Table of calculated formation energy and Fermi velocity: crystals that contain indium

The values in this table come from LDA calculations in CP2K 2026.2 and cover the formation energy and Fermi velocity of 14 crystals that contain indium.

| crystal | formation energy (eV/atom) | mean Fermi velocity (×10⁵ m/s) |
|---|---|---|
| InN (WC type) | 0.3525 | 4.13 |
| InBAs2 (P3m1) | 0.2789 | 4.24 |
| In2PN (R-3m) | 0.1308 | 7.19 |
| In2CuAg (Pmm2) | 0.0964 | 9.30 |
| In2SbAs (P4mm) | 0.0188 | 5.74 |
| GaInSb2 (C222) | 0.0083 | 10.95 |
| InBi (Immm) | 0.0067 | 11.83 |
| InSb (Immm) | -0.0172 | 12.46 |
| GaInSbN (Pmm2) | -0.0175 | 7.55 |
| MgGaIn2 (I-4m2) | -0.0266 | 12.84 |
| AlInPI (P4mm) | -0.1381 | 6.31 |
| ZrIn (P4/nmm) | -0.1763 | 3.30 |
| InSe (rock salt) | -0.4713 | 9.18 |
| InS (rock salt) | -0.5728 | 8.23 |

We find no clear link between the formation energy and the Fermi velocity in this set. For the 3 crystals that contain gallium, the mean Fermi velocity comes to 10.45 ×10⁵ m/s. The remaining crystals average 7.45 ×10⁵ m/s.